### Crystals of two elements: band gap and formation energy

We calculate the band gap and formation energy of 8 crystals of two elements with LDA, running the unnamed code, and collect the results in this table. The formula alone fixes the mean atomic mass, so this column is not a calculated result.

```
crystal            mean atomic mass (u)  band gap (eV)  formation energy (eV/atom)
AuAl2 (fluorite)                  83.64           0.00                      -0.498
ZrCu (Pm-3m)                      77.39           0.00                      -0.118
HfO2 (cotunnite)                  70.16           3.24                      -3.801
ZrO2 (cotunnite)                  41.07           2.80                      -3.782
CaO (CsCl type)                   28.04           2.58                      -2.895
V2O5 (C2/m)                       25.98           1.41                      -2.421
LiF (zinc blende)                 12.97           7.95                      -3.122
Li2O2 (P6_3/mmc)                  11.47           2.32                      -1.685
```

As a rule, though not without exceptions, the formation energy is lower where the band gap is larger. Compare LiF with HfO2: LiF has a larger band gap (7.95 eV against 3.24 eV), and still its formation energy is higher (-3.122 eV/atom against -3.801 eV/atom).